Calculated band gap and electron affinity for films that contain silicon

I ran PBE calculations in VASP 6.6.1 for 8 films that contain silicon. The table gives their band gap and electron affinity. The structures were not relaxed with the method used here. That step was done with LDA.

```
crystal	crystal structure	film	band gap (eV)	electron affinity (eV)
LiZrSiP(100)	P4/nmm	3.5 Å	0.4	3.4
SiGe2C(11-20)	R3m	3.5 Å	0.7	4.1
Si2Ge3Sn(11-20)	P3m1	8.0 Å, H-capped	1.2	3.3
TiSiO4(010)	Cmmm	6.2 Å	1.5	6.2
SnSiO4(010)	Cmmm	15.9 Å	1.7	5.3
SiC(10-10)	wurtzite	8.0 Å, H-capped	2.9	2.1
SiO2(001)	P4_12_12	6.9 Å	3.7	4.2
Sc2TiSiO7(010)	Cm	12.9 Å	3.9	2.3
```

The band gap ranges from 0.4 eV for LiZrSiP(100) to 3.9 eV for Sc2TiSiO7(010). Electron affinity and band gap don't seem to be related here in any clear way. The 4 crystals that contain oxygen have a mean band gap of 2.7 eV. The others average 1.3 eV.